r2SCAN calculations in the unnamed code supplied the maximum gap near the Fermi level and distance to the site's neighbours of the 10 mercury-doped crystals that contain tellurium in the following table.

| crystal | crystal structure | defect | max. gap near the Fermi level (eV) | mean distance to neighbours (Å) |
|---|---|---|---|---|
| SrTe | rock salt | Hg-doped, cell of 32 atoms | 1.048 | 3.237 |
| Ag2SiTe3 | Cmc2_1 | Hg-doped, cell of 36 atoms | 0.541 | 2.874 |
| GaAgTe2 | I-42d | Hg-doped, cell of 32 atoms | 0.678 | 2.811 |
| CdTe | wurtzite | Hg-doped, cell of 36 atoms | 1.092 | 2.849 |
| Li2ZrTeO6 | R3 | Hg-doped, cell of 40 atoms | 3.268 | 2.160 |
| ScSbTe2Se | – | Hg-doped, sheet, cell of 35 atoms | 0.829 | 2.631 |
| AlAgSnTe4 | I-4 | Hg-doped, cell of 35 atoms | 0.882 | 2.839 |
| ZnCu2SiTe4 | I-42m | Hg-doped, cell of 32 atoms | 0.358 | 2.817 |
| Zn4Cd2Te3S3 | Cm | Hg-doped, cell of 36 atoms | 0.948 | 2.671 |
| AlAgTe2 | I-42d | Hg-doped, cell of 32 atoms | 1.500 | 2.814 |

Whether the maximum gap near the Fermi level is high or low tells little about the distance to the site's neighbours of these crystals. Hg-doped Li2ZrTeO6 shows the largest maximum gap near the Fermi level in the table (3.268 eV), Hg-doped ZnCu2SiTe4 the smallest (0.358 eV).